# Results for sheets that contain sulfur: work function and density of states near the Fermi level

Listed below are 10 sheets that contain sulfur with their work function and density of states near the Fermi level. All values were calculated with LDA, using PySCF. Geometries come from an earlier relaxation with PBE+D3(BJ).

\begin{tabular}{lrrr}
\hline
crystal & form & work function (eV) & DOS within 0.2 eV of the Fermi level (states/eV per atom) \\
\hline
NbS2 & parallel, S over a hollow & 6.41 & 0.8 \\
Cr2SeS2 & turned 180°, S over Cr & 5.01 & 0.8 \\
VS2 & 3 layers & 5.79 & 0.7 \\
NbWSe2S2 & single layer & 5.82 & 0.6 \\
ReMo2S6 & single layer & 4.26 & 0.5 \\
TaS2 & parallel, S over S & 5.15 & 0.4 \\
TaMoS4 & single layer & 6.10 & 0.4 \\
Nb2CS2 & 3 layers & 5.79 & 0.3 \\
ReMo3S8 & single layer & 4.41 & 0.3 \\
TaW3S8 & single layer & 5.90 & 0.3 \\
\hline
\end{tabular}

The smallest work function is that of ReMo2S6, 4.26 eV. The largest is that of NbS2, 6.41 eV. In this set, the density of states near the Fermi level does not follow the work function in any clear way. The 3 crystals that contain niobium have a mean work function of 6.01 eV. The others average 5.23 eV.